This brief collects calculated values of maximum shift of a host atom and density of states near the Fermi level for 13 point defects in crystals that contain nitrogen. All calculations were done with r2SCAN in the unnamed plane-wave code.

| crystal | crystal structure | defect | max. shift of a host atom (Å) | DOS within 0.4 eV of the Fermi level (states/eV per atom) |
|---|---|---|---|---|
| NbN | WC type | N vacancy, cell of 53 atoms | 0.019 | 0.150 |
| Ta4Nb4CN3 | P3m1 | N vacancy (site 1 of 3), cell of 47 atoms | 0.028 | 0.460 |
| Zr3InN2 | P6_3/mmc | Zr-on-In antisite, cell of 36 atoms | 0.029 | 0.442 |
| TaN | WC type | N vacancy, −2.4% biaxial strain in the (0001) plane, cell of 35 atoms | 0.036 | 0.143 |
| Hf2AlN | P6_3/mmc | N vacancy, cell of 31 atoms | 0.044 | 0.430 |
| TaW2N3 | P-6m2 | N vacancy (next to 6 W), cell of 23 atoms | 0.049 | 0.262 |
| Hf2TiNb3N6 | P3m1 | N vacancy (site 3 of 6), cell of 47 atoms | 0.061 | 0.348 |
| Zr2TaNb5N5 | Pmm2 | N vacancy (site 4 of 5), cell of 25 atoms | 0.081 | 0.572 |
| HfTi3CN3 | R3m | Hf vacancy, +4.5% biaxial strain in the (0001) plane, cell of 31 atoms | 0.116 | 0.321 |
| TaW2Mo2N5 | P-6m2 | Mo vacancy, cell of 39 atoms | 0.134 | 0.417 |
| Hf6Al2CN | C2/m | Al-on-Hf antisite (next to 1 C and 1 N), cell of 30 atoms | 0.149 | 0.489 |
| ZrHf2TiN4 | C2/m | Zr vacancy, cell of 31 atoms | 0.155 | 0.279 |
| In6PN5 | P3m1 | N vacancy (site 3 of 5), cell of 35 atoms | 0.586 | 0.117 |

The maximum shift of a host atom is largest for the N vacancy in In6PN5 and smallest for the N vacancy in NbN, with values of 0.586 Å and 0.019 Å. The density of states near the Fermi level does not follow the maximum shift of a host atom in any clear way across this set.